For 8 point defects in crystals that contain germanium, the defect formation energy and maximum shift of a host atom were calculated with PET-OMat-S, using UPET 0.3.1, and the results are collected in the table.

| crystal | crystal structure | defect | defect formation energy (eV) | max. shift of a host atom (Å) |
|---|---|---|---|---|
| W3MoSi7Ge | Pmm2 | Ge-on-W antisite (next to 1 Ge and 9 Si), cell of 24 atoms | 4.802 | 0.1 |
| Si5GeN8 | Pm | Ar interstitial, cell of 29 atoms | 3.435 | 0.2 |
| Si4Ge3Sn | P3m1 | Si vacancy (next to 3 Ge and 1 Si), cell of 31 atoms | 2.531 | 0.3 |
| Si6Ge7Sn | R3 | Si vacancy (site 1 of 2), cell of 27 atoms | 2.435 | 0.5 |
| Si2GeC | R3m | Ge-on-Si antisite (4-fold site), +0.5% biaxial strain in the (0001) plane, cell of 28 atoms | 0.541 | 0.1 |
| Fe3Ge | Cu3Au type | N interstitial, cell of 33 atoms | 0.194 | 0.1 |
| Ge3Sn | P3m1 | Sn-on-Ge antisite (site 5 of 6), cell of 32 atoms | 0.180 | 0.1 |
| SiGe2C | Pmn2_1 | H interstitial, cell of 33 atoms | 0.112 | 1.5 |

In these data the maximum shift of a host atom does not follow the defect formation energy in any evident way. The defects are neutral, and their energies are for atoms exchanged with the pure elements.